Here are 6 indium-doped crystals, with their change in volume per atom, substitution energy and distance to the site's neighbours as calculated with SevenNet-0 using SevenNet.

\begin{tabular}{lrrrrr}
\hline
crystal & crystal structure & defect & change in volume (\%) & substitution energy (eV) & mean distance to neighbours (Å) \\
\hline
GaAlSb2 & Pm & In-doped, cell of 24 atoms & 1.64 & 0.11 & 2.83 \\
Al3Ga4As5P2 & R3m & In-doped, cell of 42 atoms & 1.05 & 0.40 & 2.61 \\
Si3Ge2 & R-3m & In-doped, cell of 30 atoms & 1.47 & 0.66 & 2.59 \\
SiGe & zinc blende & In-doped, cell of 32 atoms & 1.69 & 0.42 & 2.58 \\
Si3Ge2SnC2 & P3m1 & In-doped, cell of 32 atoms & 2.45 & -0.14 & 2.40 \\
Ge2SiN4 & Pm & In-doped, cell of 42 atoms & 2.65 & 2.27 & 2.08 \\
\hline
\end{tabular}

Where the distance to the site's neighbours is larger, the change in volume per atom is mostly smaller. Not every pair fits. With a distance to the site's neighbours of 2.83 Å, In-doped GaAlSb2 is ahead of In-doped Al3Ga4As5P2 at 2.61 Å, but its change in volume per atom of 1.64 % is larger than the 1.05 % of In-doped Al3Ga4As5P2. In-doped Ge2SiN4 tops the list for change in volume per atom with 2.65 %, while In-doped Al3Ga4As5P2 comes last with 1.05 %.